## Results for crystals of four elements: Poisson's ratio, band gap and longitudinal speed of sound

Below are the Poisson's ratio, band gap and longitudinal speed of sound of 7 crystals of four elements. They were calculated with the unnamed code, using PBE.

| crystal | structure | Poisson's ratio | band gap (eV) | longitudinal speed of sound (km/s) |
|---|---|---|---|---|
| HfTi5W2C8 | C2/m | 0.208 | 0.000 | 7.9 |
| HfAlWC | R3m | 0.314 | 0.000 | 4.8 |
| CaMgTi2P4 | P4/mmm | 0.263 | 0.000 | 6.9 |
| YAlIn2N4 | Cm | 0.330 | 0.677 | 5.9 |
| ScGaCu2O4 | P-3m1 | 0.341 | 0.884 | 6.3 |
| Ti2CdGeO6 | R3 | 0.369 | 1.366 | 5.5 |
| LaGaIn2O6 | R3 | 0.327 | 1.816 | 5.5 |

Crystals with a larger band gap mostly had a higher Poisson's ratio as well. LaGaIn2O6 was an exception when compared with ScGaCu2O4. Its band gap was larger, 1.816 eV against 0.884 eV, and yet its Poisson's ratio was lower, 0.327 against 0.341. Averaged over the 3 crystals that contain oxygen, the band gap was 1.355 eV. For the remaining crystals the mean was 0.169 eV. PBE usually underestimates band gaps compared with measured ones.